The density of states near the Fermi level and work function of 17 films with (001) faces were calculated with PBEsol in GPAW 26.7.0, and the results are collected in the following table.

| crystal | crystal structure | film | DOS within 0.2 eV of the Fermi level (states/eV per atom) | work function (eV) |
|---|---|---|---|---|
| ZrHf2C3(001) | – | 14 Å, Zr at the surface | 0.129 | 4.027 |
| CoNiMoB4(001) | – | 12 Å, Ni at the surface | 0.268 | 5.100 |
| Zn2Cu5(001) | C2/m | 5.8 Å | 0.272 | 4.470 |
| PtGe(001) | Pnma | 12.1 Å | 0.338 | 4.643 |
| WSi2(001) | I4/mmm | 15.7 Å | 0.380 | 4.521 |
| VW2Si6(001) | Immm | 19.0 Å | 0.446 | 4.908 |
| In(001) | I4/mmm | 9.0 Å | 0.489 | 4.057 |
| Ta3Pt2Si3Ge(001) | – | 13 Å, Pt at the surface | 0.545 | 4.958 |
| Ta3W2B5(001) | – | 8 Å, W at the surface | 0.551 | 4.267 |
| TiSi(001) | Pnma | 19.9 Å | 0.590 | 4.125 |
| Ba3Sr2Si5(001) | – | 10 Å, Sr at the surface | 0.643 | 3.016 |
| Nb5Se2S2(001) | C2/m | 6.9 Å | 0.689 | 3.613 |
| NbAl12(001) | Im-3 | 3.8 Å | 0.715 | 4.286 |
| ZrVP(001) | Pnma | 7.8 Å | 0.836 | 3.897 |
| CrB(001) | Cmcm | 7.2 Å | 0.839 | 4.827 |
| Co2Cu(001) | P2/m | 6.1 Å | 1.001 | 5.035 |
| Co4Ni(001) | Immm | 6.1 Å | 1.105 | 4.615 |

The density of states near the Fermi level does not follow the work function in any obvious way here. Averaging the density of states near the Fermi level over the 3 crystals that contain cobalt gives 0.791 states/eV per atom, compared with 0.533 states/eV per atom for the rest.